This table contains 10 point defects in crystals that contain platinum with their change in volume per atom and distance to the site's neighbours, calculated with CHGNet 0.3.0 in the chgnet package.

| crystal | crystal structure | defect | change in volume (%) | mean distance to neighbours (Å) |
|---|---|---|---|---|
| PtRu3 | P-6m2 | 4.17% Ag, −1% biaxial strain in the (0001) plane | 0.7 | 2.747 |
| VPtSi | half-Heusler | 12.5% Al | 0.7 | 2.551 |
| GdPt2Sn | P6_3/mmc | 12.5% Al | -1.0 | 2.649 |
| VPt3 | I4/mmm | 3.7% Au | 0.6 | 2.813 |
| TiPtSn | half-Heusler | Sc-doped, cell of 24 atoms | 1.3 | 2.758 |
| PtMo | Pmma | 6.25% Au | 0.7 | 2.856 |
| PdPt3 | Cu3Au type | 11.1% Cd | 0.7 | 2.849 |
| SrPtGe3 | I4mm | 20% Ca | -0.8 | 3.434 |
| PdPt4 | C2/m | 8.33% Ni, +0.5% biaxial strain in the (001) plane | -1.5 | 2.756 |
| PdPtSi2 | P2_1/m | 12.5% Ag | 0.4 | 2.753 |

The largest change in volume per atom in the table is that of Sc-doped TiPtSn (1.3 %), the smallest that of PdPt4 with 8.33% Ni (-1.5 %). In this table, distance to the site's neighbours does not follow change in volume per atom in any clear way.